For 8 crystals that contain oxygen, the table gives the maximum atomic spin moment and band gap as calculated with r2SCAN in GPAW.

```
crystal,structure,max. spin moment of an atom (μB),band gap (eV)
Ti2TaNbO8,Pmmm,0.44,0.00
SrNi3O4,P4/mmm,0.97,0.00
BaSrHfVO6,F-43m,0.98,0.00
TiVO4,Cm,1.01,0.55
Y2Ru2O7,Fd-3m,1.59,0.00
Ba6Ni5O15,R32,1.65,0.72
Hf2TiMoO8,Pmm2,1.68,1.05
ZrFePbBiO6,Imm2,4.01,1.72
```

In most cases, a crystal whose band gap is larger also has a larger maximum atomic spin moment. An exception: TiVO4, with a larger band gap than Y2Ru2O7 (0.55 eV against 0.00 eV), has a maximum atomic spin moment of 1.01 μB, which is smaller than the 1.59 μB of Y2Ru2O7.